# Calculated mean nearest-neighbour distance and surface energy of films that contain aluminium

The following table gives calculated values for 16 films that contain aluminium: the mean nearest-neighbour distance and surface energy, obtained with EAM in LAMMPS 22 Jul 2025.

```
crystal          crystal structure    film  mean nearest-neighbour distance (Å)  surface energy (J/m²)
Al3CoNi2(10-10)              P-3m1  14.0 Å                               2.4299                  2.575
Al3Cu3Ag(11-20)                R3m   6.9 Å                               2.6136                  1.254
Al7Cu(010)                    Cmmm  17.3 Å                               2.6501                  1.062
Al3Cu(11-20)                  R-3m   5.7 Å                               2.5761                  1.179
AlNi(11-20)                   R-3m   6.8 Å                               2.4709                  1.732
AlFe3(110)                   Fm-3m   4.1 Å                               2.4941                  1.465
Al2CoNi(100)                I4/mmm   6.1 Å                               2.4337                  2.378
Al3Cu4(11-20)                 R-3m   5.4 Å                               2.5249                  1.219
TiTaAl8(110)                  P2/m  10.2 Å                               2.7594                  1.109
Al5Cu(100)                    Cmmm   3.9 Å                               2.5527                  1.053
Al6Ni(11-20)                  R-3m   7.1 Å                               2.6838                  1.115
Al5NiAg2(110)                 Pmm2   7.0 Å                               2.7280                  1.013
AlCuAg(11-20)                  R3m   4.3 Å                               2.6042                  1.334
Al2Cu2Pt(001)                 C2/m  13.4 Å                               2.5925                  1.697
Al5Ni(100)                    Cmmm   5.9 Å                               2.6159                  1.138
Al6Co(100)                    C2/m   4.3 Å                               2.5145                  1.622
```

Crystals with a higher surface energy tend to have a smaller mean nearest-neighbour distance, though not without exception. Compare Al3Cu3Ag(11-20) with Al5Cu(100): the surface energy is higher for Al3Cu3Ag(11-20) (1.254 J/m²) than for Al5Cu(100) (1.053 J/m²), while the mean nearest-neighbour distance of Al3Cu3Ag(11-20) (2.6136 Å) is larger than that of Al5Cu(100) (2.5527 Å). This is an exception to the tendency. The surface energy ranges from 1.013 J/m² for Al5NiAg2(110) to 2.575 J/m² for Al3CoNi2(10-10).